# Calculated Poisson's ratio and bulk modulus of crystals of space group Pm-3m that contain sulfur

This table holds 10 crystals of space group Pm-3m that contain sulfur. The Poisson's ratio and bulk modulus shown for each were calculated with PET-OMat-S in UPET.

\begin{tabular}{lrr}
\hline
crystal & Poisson's ratio & bulk modulus (GPa) \\
\hline
Sc3MnS4 & 0.3038 & 92.7 \\
La3LuS4 & 0.3374 & 80.1 \\
Cd4TeS3 & 0.2928 & 61.0 \\
Sn3PbS4 & 0.2979 & 54.9 \\
Sn4TeS3 & 0.3149 & 52.8 \\
Pb4Se3S & 0.2827 & 46.6 \\
Pb4Te3S & 0.2936 & 42.8 \\
Li8SeS3 & 0.1890 & 38.0 \\
Sn4Te3S & 0.2659 & 36.9 \\
Li8Te3S & 0.2406 & 30.0 \\
\hline
\end{tabular}

The highest Poisson's ratio in the table belongs to La3LuS4 (0.3374), the lowest to Li8SeS3 (0.1890). A higher Poisson's ratio tends to come with a higher bulk modulus here, although the pattern is not strict. Not every pair fits. The bulk modulus of Sn4TeS3 is lower than that of Cd4TeS3 (52.8 GPa against 61.0 GPa), although the Poisson's ratio of Sn4TeS3 is higher (0.3149 against 0.2928). Sc3MnS4 and Sn3PbS4 have nearly the same Poisson's ratio (0.3038 and 0.2979) but clearly different bulk moduli (92.7 GPa and 54.9 GPa).